## Maximum atomic spin moment and change in volume per atom across point defects in crystals that contain iron

Below you'll find maximum atomic spin moment and change in volume per atom for 8 point defects in crystals that contain iron. These are calculated values (PBEsol, run in VASP).

| crystal | crystal structure | defect | max. spin moment of an atom (μB) | change in volume (%) |
|---|---|---|---|---|
| Fe5CuSe6 | P-3m1 | 16.7% P | 1.2 | -3.887 |
| InFe3C | Pm-3m | 25% Al | 1.1 | -1.978 |
| FeSi | P2_13 | 12.5% Co | 0.2 | -0.044 |
| FeCoNiPd | Pmmm | 12.5% Cu | 2.9 | 0.262 |
| Fe3CoNi4Pd4 | Pmm2 | 16.7% Mn | 3.2 | 0.411 |
| FeNi | P4/mmm | 12.5% Pt, +0.75% biaxial strain in the (001) plane | 2.6 | 2.269 |
| Al2Fe | I4/mmm | 11.1% Ag | 0.3 | 3.127 |
| Fe | bcc | 12.5% Ta | 2.4 | 7.889 |

Fe with 12.5% Ta has the largest change in volume per atom in the table (7.889 %), and Fe5CuSe6 with 16.7% P has the smallest change in volume per atom (-3.887 %). The change in volume per atom and the maximum atomic spin moment don't appear to be related in any obvious way here.